Listed here are 19 crystals that contain arsenic with their density, Poisson's ratio and Young's modulus. The values were calculated with PBE, using VASP 6.6.1.

| crystal | density (g/cm³) | Poisson's ratio | Young's modulus (GPa) |
|---|---|---|---|
| Ti4Co4Sb3As (P-43m) | 7.3 | 0.2717 | 198.74 |
| AlBAs2 (P-4m2) | 4.2 | 0.2197 | 149.42 |
| Al2Ga4As3P3 (P3m1) | 4.0 | 0.2422 | 109.09 |
| Ga3As2P (P3m1) | 4.7 | 0.2258 | 107.55 |
| Al4InAs2P3 (R3m) | 3.4 | 0.2624 | 101.43 |
| Al4SbAsP2 (Pmm2) | 3.2 | 0.2573 | 99.66 |
| Al2AsP (P2_1/m) | 2.9 | 0.2545 | 98.13 |
| Ga2In2AsP3 (Cmm2) | 4.6 | 0.2556 | 93.09 |
| Ga4SbAs3 (P-43m) | 5.1 | 0.2368 | 87.61 |
| Al2SbAs (Pmm2) | 3.9 | 0.2537 | 83.88 |
| Al2GaSb2As (Pm) | 4.4 | 0.2471 | 79.34 |
| Al3Sb2As (P3m1) | 4.0 | 0.2558 | 78.47 |
| In3AsP2 (P3m1) | 4.8 | 0.2783 | 73.11 |
| AlIn2As3 (P3m1) | 4.8 | 0.2717 | 72.99 |
| MgSiAs2 (Pna2_1) | 3.5 | 0.2943 | 71.66 |
| BiAsO4 (Cmcm) | 5.9 | 0.2755 | 67.62 |
| GaInSbAs (R3m) | 5.3 | 0.2617 | 67.08 |
| MgCdGe2As4 (I-4) | 4.7 | 0.2868 | 66.26 |
| LiMnAsO4 (I-4) | 3.4 | 0.3447 | 46.95 |

At one end of the range stands Ti4Co4Sb3As, with a Young's modulus of 198.74 GPa. At the other stands LiMnAsO4, with 46.95 GPa. There is a general tendency for the Young's modulus to be lower in crystals with a higher Poisson's ratio. Compared with Al2GaSb2As, Ti4Co4Sb3As has the higher Poisson's ratio (0.2717 against 0.2471) and yet the higher Young's modulus (198.74 GPa against 79.34 GPa). Ti4Co4Sb3As and BiAsO4 have almost the same Poisson's ratio (0.2717 and 0.2755), but their Young's moduli differ clearly: 198.74 GPa against 67.62 GPa.

Calculations with PBE generally overestimate volumes by a small margin, so the densities are slightly underestimated.